Computed maximum zone-centre phonon frequency without LO shift and elastic constant C11 for a set of crystals of four elements

For 10 crystals of four elements we collect here the maximum zone-centre phonon frequency without LO shift and elastic constant C11, obtained from calculations with PET-OMAD-S in UPET.

| crystal | max. phonon at Γ, no LO shift (cm⁻¹) | C11 (GPa) |
|---|---|---|
| HfCdAu2Sn2 (R3m) | 154.27 | 132.06 |
| KLaAsCl (R3m) | 173.80 | 50.26 |
| ZnCdTeSe (P3m1) | 183.31 | 68.18 |
| InTlCu2Se4 (I-4) | 200.86 | 70.30 |
| Pb8TeSeS6 (R-3m) | 214.65 | 84.53 |
| MgZnHgTe3 (P3m1) | 259.55 | 59.69 |
| AlGaHgTe4 (I-4) | 326.44 | 40.04 |
| AlCdSbS4 (I-4) | 426.30 | 42.90 |
| Na2CuPS4 (I-4) | 506.42 | 66.78 |
| B5As2P2N (R3m) | 974.62 | 257.60 |

The elastic constant C11 is highest for B5As2P2N (257.60 GPa) and lowest for AlGaHgTe4 (40.04 GPa). No clear connection between the elastic constant C11 and the maximum zone-centre phonon frequency without LO shift emerges from these data.